The table below lists the maximum zone-centre phonon frequency without LO shift and Poisson's ratio of 13 crystals that contain sulfur, all calculated with r2SCAN in the unnamed code.

| crystal | max. phonon at Γ, no LO shift (cm⁻¹) | Poisson's ratio |
|---|---|---|
| ZnHgS2 (P6_3mc) | 332.7 | 0.35 |
| Hg5Se2S3 (I-4m2) | 256.9 | 0.38 |
| MgCdSeS (Pmm2) | 330.8 | 0.36 |
| YS (rock salt) | 290.7 | 0.30 |
| GaInS2 (P4/mmm) | 254.4 | 0.32 |
| Hg3TeS2 (P3m1) | 268.0 | 0.38 |
| HgS (wurtzite) | 282.2 | 0.38 |
| MgCd2Se2S (I-4m2) | 310.3 | 0.36 |
| Zn2HgSeS2 (Cm) | 321.8 | 0.33 |
| HfSO (P2_13) | 597.1 | 0.31 |
| NiS (NiAs type) | 294.5 | 0.45 |
| GaCd2CuS4 (I-42m) | 329.0 | 0.35 |
| Sn4S5 (I4/m) | 204.7 | 0.31 |

The maximum zone-centre phonon frequency without LO shift ranges from 204.7 cm⁻¹ for Sn4S5 up to 597.1 cm⁻¹ for HfSO. There is no obvious tendency linking maximum zone-centre phonon frequency without LO shift and Poisson's ratio among these crystals.

Calculations like these do not show whether all of these crystals can be made, and some of them exist only on paper.